**Calculated defect formation energy and maximum gap near the Fermi level of point defects in crystals that contain selenium**

The table lists 15 point defects in crystals that contain selenium with their defect formation energy and maximum gap near the Fermi level, calculated with rev-vdW-DF2 in CP2K.

```
crystal     crystal structure                                                                    defect  defect formation energy (eV)  max. gap near the Fermi level (eV)
In2SeS                    R3m                                              Se vacancy, cell of 27 atoms                           1.9                                 0.8
PtSnSe2S2                P3m1                                       Pt-on-Sn antisite, cell of 24 atoms                          −0.7                                 0.6
WMo3Te6Se2               Pmm2                                          H interstitial, cell of 25 atoms                           0.5                                 0.6
Hf5SeS9                  P3m1                          Se-on-S antisite (site 9 of 9), cell of 45 atoms                           0.6                                 0.5
WMoTe2Se2                P3m1                         W-on-Te antisite (next to 3 Mo), cell of 24 atoms                           4.7                                 0.5
SnPbTeSe                  R3m                                              Sn vacancy, cell of 27 atoms                           1.7                                 0.5
WMoSe4                  P-6m2                          W-on-Se antisite (next to 3 W), cell of 24 atoms                           5.7                                 0.4
Bi2SeO2                I4/mmm                                          H interstitial, cell of 26 atoms                           0.8                                 0.4
WMoSe3S                  P3m1                                        Se-on-W antisite, cell of 24 atoms                           5.2                                 0.4
Se                     P3_121  H interstitial, +3% biaxial strain in the (0001) plane, cell of 28 atoms                           0.9                                 0.4
Ge2PbTe2Se               P3m1                                Te vacancy (6-fold site), cell of 23 atoms                           2.3                                 0.4
GeSb2Se4                  R3m                                       Sb-on-Ge antisite, cell of 28 atoms                           0.4                                 0.3
W3Se2S4                  P3m1                                         Se interstitial, cell of 37 atoms                           2.7                                 0.3
PdPtSe2S2                 P-1                 Se-on-S antisite (next to 2 Pd and 1 S), cell of 24 atoms                           0.3                                 0.3
Ge2Sb2Se5                   –               Se vacancy (next to 3 Ge and 3 Sb), sheet, cell of 35 atoms                           2.0                                 0.2
```

Sorting by the maximum gap near the Fermi level gives no clear ordering of the defect formation energy. All defects were taken as neutral. Their energies refer to atoms exchanged with the pure elements.